The table lists lattice parameter c and maximum zone-centre phonon frequency without LO shift for 6 crystals of space group I4_1/amd. I calculated all values with PET-OMAD-S+D3(BJ) in UPET 0.3.1.

| crystal | c (Å) | max. phonon at Γ, no LO shift (cm⁻¹) |
|---|---|---|
| GeO2 | 9.032 | 803 |
| SnO2 | 10.180 | 733 |
| ZrO2 | 10.598 | 616 |
| ScInN2 | 8.985 | 521 |
| LuInN2 | 9.112 | 519 |
| YInN2 | 9.197 | 512 |

- The maximum zone-centre phonon frequency without LO shift ranges from 512 cm⁻¹ for YInN2 to 803 cm⁻¹ for GeO2.
- I find no clear relation between the lattice parameter c and the maximum zone-centre phonon frequency without LO shift in this table.
- The 3 crystals that contain indium have a mean maximum zone-centre phonon frequency without LO shift of 517 cm⁻¹. The others average 717 cm⁻¹.